## The volume per atom and density of crystals of space group Pm

Here are 12 crystals of space group Pm with their volume per atom and density. None of these numbers were measured. They come from PET-OMAD-S+D3(BJ) calculations run in UPET. The mean atomic mass is bookkeeping. It follows from the formula of each crystal.

| crystal | volume per atom (Å³) | mean atomic mass (u) | density (g/cm³) |
|---|---|---|---|
| AlInSbP | 26.12 | 73.63 | 4.68 |
| Bi4SeS5 | 24.49 | 107.52 | 7.29 |
| Mo4Se5S3 | 17.86 | 72.90 | 6.78 |
| Mo4Se3S5 | 17.25 | 65.08 | 6.26 |
| Mo4SeS7 | 16.59 | 57.27 | 5.73 |
| HfSiGeN4 | 12.27 | 47.89 | 6.48 |
| ZrSiGeN4 | 12.25 | 35.42 | 4.80 |
| TiSiGeN4 | 11.83 | 29.23 | 4.10 |
| Si3Ge2SnN8 | 11.73 | 32.88 | 4.65 |
| Al2GaInN4 | 11.67 | 36.82 | 5.24 |
| Al7InN8 | 10.85 | 25.98 | 3.98 |
| HfSi7C8 | 10.80 | 29.45 | 4.53 |

In most cases, the crystal with the higher mean atomic mass also has the larger volume per atom. Not every crystal fits. Al2GaInN4 has a higher mean atomic mass than TiSiGeN4, 36.82 u against 29.23 u. Yet its volume per atom is smaller, 11.67 Å³ against 11.83 Å³. Look at TiSiGeN4 11.83 Å³, ZrSiGeN4 12.25 Å³, HfSiGeN4 12.27 Å³. Only one element changes, down a single group, and the volume per atom goes up every time.